For 15 crystals that contain scandium we calculated the volume per atom and minimum direct gap with r2SCAN in VASP, and the table collects the results.

```
crystal,volume per atom (Å³),minimum direct gap (eV)
Sc3AlN4 (R-3m),10.665,1.91
Sc2AlInN4 (P2/m),11.023,1.90
YScGa2N4 (R-3m),11.191,2.29
Sc2O3 (Pbcn),11.396,4.18
ScTaO4 (P2/c),11.727,4.61
Sc2InN3 (P-3m1),11.872,2.49
Y2Sc5AlN8 (C222),11.996,0.58
NaScHfTiO6 (F-43m),12.080,1.46
YSc2N3 (P-3m1),12.516,1.14
Sc4HfSi2GeO14 (Cm),12.517,5.03
YScO3 (Imma),12.587,4.16
ScBiO3 (I4/mcm),13.074,1.62
BaCaScNbO6 (R3),13.353,3.73
ScNbPb2O6 (Pmm2),13.924,2.75
RbScPBr (R3m),28.242,2.46
```

Of all the crystals here, RbScPBr has the largest volume per atom, at 28.242 Å³, and Sc3AlN4 has the smallest, at 10.665 Å³. If you look for a relation between the minimum direct gap and the volume per atom here, you won't find a clear one.